**Surface energy, work function and density of states near the Fermi level of films that contain lutetium**

Each row gives the surface energy, work function and density of states near the Fermi level of one of 12 films that contain lutetium, as calculated with PBE in VASP.

\begin{tabular}{lrrrrr}
\hline
crystal & crystal structure & film & surface energy (J/m²) & work function (eV) & DOS within 0.2 eV of the Fermi level (states/eV per atom) \\
\hline
LuRu2Si2(100) & I4/mmm & 4.2 Å & 2.2 & 4.436 & 1.02 \\
LuNi2B2C(100) & I4/mmm & 7.0 Å & 2.2 & 4.273 & 0.51 \\
LuMnCoSi2(100) & I-4m2 & 5.8 Å & 2.1 & 4.167 & 0.83 \\
LuAuSn(110) & half-Heusler & 11.8 Å & 1.2 & 4.056 & 0.44 \\
LuInAu2(110) & Heusler & 7.4 Å & 0.9 & 4.051 & 0.54 \\
LuGa3(111) & Cu3Au type & 7.3 Å & 0.9 & 4.050 & 0.53 \\
LuBi(001) & rock salt & 12.5 Å & 0.5 & 4.048 & 0.13 \\
Lu2Al2InAs(010) & Amm2 & 8.4 Å & 0.6 & 3.837 & 0.33 \\
LuInCu2(110) & Heusler & 4.6 Å & 1.2 & 3.706 & 0.58 \\
Li2LuMg(110) & Heusler & 12.5 Å & 0.7 & 3.341 & 1.05 \\
Li2LuIn(110) & Heusler & 9.6 Å & 0.9 & 3.210 & 0.65 \\
LuH2(111) & fluorite & 14.5 Å & 0.9 & 2.979 & 0.16 \\
\hline
\end{tabular}

Work function ranges from 2.979 eV for LuH2(111) to 4.436 eV for LuRu2Si2(100). Where the surface energy is higher, the work function is mostly larger too. An exception: LuH2(111), with surface energy 0.9 J/m², has a work function of 2.979 eV, while LuBi(001), with surface energy 0.5 J/m², has 4.048 eV. So LuH2(111) has the higher surface energy, but its work function is smaller.